Let us work through a set of 7 point defects in crystals that contain oxygen. Their maximum atomic spin moment and maximum gap near the Fermi level were calculated with GPAW at the r2SCAN level and are listed below. Before these calculations, the crystal structures had been relaxed with PBEsol.

<table>
<tr><th>crystal</th><th>crystal structure</th><th>defect</th><th>max. spin moment of an atom (μB)</th><th>max. gap near the Fermi level (eV)</th></tr>
<tr><td>SiO2</td><td>C2</td><td>12.5% Sb</td><td>0.2</td><td>3.23</td></tr>
<tr><td>RbYO2</td><td>R-3m</td><td>Ca-doped, cell of 28 atoms</td><td>0.1</td><td>4.20</td></tr>
<tr><td>WMoO6</td><td>P4/n</td><td>8.33% N</td><td>0.2</td><td>0.20</td></tr>
<tr><td>Sr2HfSnO6</td><td>C2/m</td><td>Al-doped, cell of 40 atoms</td><td>0.1</td><td>4.97</td></tr>
<tr><td>HfO2</td><td>rutile</td><td>25% N</td><td>0.3</td><td>1.71</td></tr>
<tr><td>Ga2O3</td><td>R-3c</td><td>25% Cd</td><td>0.1</td><td>2.45</td></tr>
<tr><td>NaMnO2</td><td>P-1</td><td>Li interstitial, cell of 25 atoms</td><td>4.1</td><td>1.40</td></tr>
</table>

Of all the crystals listed, Al-doped Sr2HfSnO6 has the largest maximum gap near the Fermi level, 4.97 eV, while WMoO6 with 8.33% N has the smallest, 0.20 eV. In most rows, the maximum atomic spin moment is smaller when the maximum gap near the Fermi level is larger. This is a tendency rather than a strict rule. Compare HfO2 with 25% N and WMoO6 with 8.33% N. HfO2 with 25% N has the larger maximum gap near the Fermi level, 1.71 eV against 0.20 eV. But its maximum atomic spin moment, 0.3 μB, is larger than the 0.2 μB of WMoO6 with 8.33% N.